Crystals that contain molybdenum, calculated density and bulk modulus

This table covers 11 crystals that contain molybdenum. Listed are density and bulk modulus, calculated at the PET-OMat-S level with UPET.

```
crystal     structure  density (g/cm³)  bulk modulus (GPa)
CrMoC2S2         P2/m             4.87               125.7
MoTe2O9        P4/mmm             4.91               157.8
ReWMoO9          P2/m             5.51               165.3
Co6MoSi6       P6/mmm             6.76               213.8
TiNiWMoGe8         Pm             8.22               110.9
NbCoMo           Ima2             9.25               214.6
Hf3MoSi4           Pm             9.45               160.4
HfMoSi           Ima2            10.16               172.2
TaMo7            P2/m            11.02               242.5
Ta3W4Mo            Pm            16.61               239.0
CoIrW5Mo         Pmm2            17.12               276.2
```

In most pairs of crystals, the one with the higher density also has the higher bulk modulus. Hf3MoSi4 and Co6MoSi6 run against this tendency. Hf3MoSi4 has the higher density, 9.45 g/cm³ against 6.76 g/cm³, yet its bulk modulus is lower: 160.4 GPa against 213.8 GPa. The highest bulk modulus in the table belongs to CoIrW5Mo at 276.2 GPa, the lowest to TiNiWMoGe8 at 110.9 GPa.